## Computed effective hole mass and band gap of crystals that contain indium

The table below lists effective hole mass and band gap for 7 crystals that contain indium, all calculated with PBEsol in Quantum ESPRESSO.

| crystal | structure | hole mass (mₑ) | band gap (eV) |
|---|---|---|---|
| Al2GaIn2As3P2 | Pm | 0.15 | 0.7 |
| ScInN2 | Pmmn | 0.56 | 1.7 |
| ScAl2InN4 | P2/m | 0.54 | 1.8 |
| Al5In3P8 | P3m1 | 0.35 | 1.1 |
| YAl2InN4 | Pmm2 | 0.37 | 1.2 |
| Al5InN6 | P2/m | 0.88 | 3.4 |
| Y2Sc2InN5 | R-3m | 0.41 | 0.5 |

For band gap, the range runs from 0.5 eV for Y2Sc2InN5 up to 3.4 eV for Al5InN6. Sorting by effective hole mass mostly sorts by band gap as well: crystals with a larger effective hole mass generally show a larger band gap. The trend breaks for Y2Sc2InN5 and Al5In3P8. With 0.41 mₑ against 0.35 mₑ, the effective hole mass of Y2Sc2InN5 is larger, while its band gap of 0.5 eV is smaller than the 1.1 eV of Al5In3P8.